Calculated values of change in volume per atom and density of states near the Fermi level for 13 point defects in crystals that contain titanium follow. Method: r2SCAN, program: VASP 6.6.1.

| crystal | crystal structure | defect | change in volume (%) | DOS within 0.4 eV of the Fermi level (states/eV per atom) |
|---|---|---|---|---|
| TiH2 | fluorite | Sn-doped, cell of 48 atoms | 2.909 | 0.460 |
| Ti3Sb | Pm-3n | Sn-doped, cell of 32 atoms | 0.161 | 1.401 |
| Ti5S8 | C2/m | Cl-doped, cell of 26 atoms | 0.640 | 0.584 |
| ZrTi2N3 | P-3m1 | Ta-doped, cell of 24 atoms | -1.108 | 0.382 |
| TiMo3N4 | P-6m2 | 25% S | 10.535 | 0.406 |
| TiMoN2 | P-6 | In-doped, cell of 36 atoms | 1.837 | 0.202 |
| HfTiN2 | Cmmm | Pb-doped, cell of 24 atoms | 5.910 | 0.362 |
| Ti4Al3Mo | Cm | 25% Nb, −3% biaxial strain in the (100) plane | 0.534 | 0.810 |
| HfTiSi3Ge | Cm | Mo-doped, cell of 24 atoms | -0.337 | 0.350 |
| Ti2SiGe | C2/m | 14.3% As | 1.564 | 0.555 |
| HfTiN | Cmmm | 25% Pb | 3.129 | 0.494 |
| ZrHf2TiSi8 | C222 | 12.5% Al | 1.912 | 0.394 |
| ZrTi5N6 | P-3m1 | 16.7% B | 3.406 | 0.409 |

The change in volume per atom ranges from -1.108 % for Ta-doped ZrTi2N3 to 10.535 % for TiMo3N4 with 25% S. Knowing the change in volume per atom of an entry says little about its density of states near the Fermi level in this table. Averaged over the 6 crystals that contain nitrogen, the change in volume per atom is 3.952 %. The remaining entries average 1.055 %.